Below we give the volume per atom, density, Fermi velocity and density of states near the Fermi level for 9 crystals that contain gold, as calculated with HISS in the unnamed plane-wave code.

```
crystal               volume per atom (Å³)  density (g/cm³)  mean Fermi velocity (×10⁵ m/s)  DOS within 0.2 eV of the Fermi level (states/eV per atom)
AgAu3 (I4/mmm)                       17.52             16.6                           15.56                                                      0.215
CuAu2 (I4/mmm)                       15.70             16.1                           14.77                                                      0.183
In2Au (antifluorite)                 23.42             10.1                           14.21                                                      0.287
AuSn (NiAs type)                     22.72             11.5                           11.98                                                      0.301
Au2Pt (Immm)                         16.60             19.6                           11.56                                                      0.264
TaAu3 (P4/mmm)                       17.36             18.5                            8.05                                                      0.418
NbAu3 (P4/mmm)                       17.35             16.4                            7.80                                                      0.436
AuPt2 (I4/mmm)                       15.81             20.6                            5.67                                                      0.740
InAuSe2 (R-3m)                       22.00              8.9                            5.32                                                      0.238
```

The table spans density values between 8.9 g/cm³, for InAuSe2, and 20.6 g/cm³, for AuPt2. A higher density mostly goes with a smaller volume per atom in this set. Compared with CuAu2, TaAu3 has a higher density (18.5 g/cm³ against 16.1 g/cm³), yet a larger volume per atom (17.36 Å³ against 15.70 Å³), contrary to the trend. Although TaAu3 has the larger volume per atom, it is the denser of the two because its atoms are heavier on average (193 u against 152 u for CuAu2). Since density is the mean atomic mass divided by the volume per atom, the heavier atoms account for the difference.